### Table: lattice parameter a and density of states near the Fermi level of crystals of space group F-43m

Runs in CP2K with rev-vdW-DF2 gave the lattice parameter a and density of states near the Fermi level of the 6 crystals of space group F-43m listed in the table. The mean atomic mass in the table was not calculated in these runs. It follows from the formula.

```
crystal   a (Å)  mean atomic mass (u)  DOS within 0.2 eV of the Fermi level (states/eV per atom)
LaYAl4   8.0214                  56.0                                                       0.66
AlCd2Ag  6.8443                  89.9                                                       0.39
Li2AuSn  6.5505                  82.4                                                       0.26
Zn2AlAg  6.3888                  66.4                                                       0.38
Li2InIr  6.3051                  80.2                                                       0.32
AlCu2Ag  6.0968                  65.5                                                       0.27
```

In most cases, a crystal with a larger lattice parameter a also showed a higher density of states near the Fermi level. One case ran the other way: Li2AuSn, with the larger lattice parameter a (6.5505 Å against 6.3051 Å for Li2InIr), had a density of states near the Fermi level of 0.26 states/eV per atom, lower than the 0.32 states/eV per atom of Li2InIr. LaYAl4 came out with the highest density of states near the Fermi level (0.66 states/eV per atom), while Li2AuSn had the lowest density of states near the Fermi level (0.26 states/eV per atom).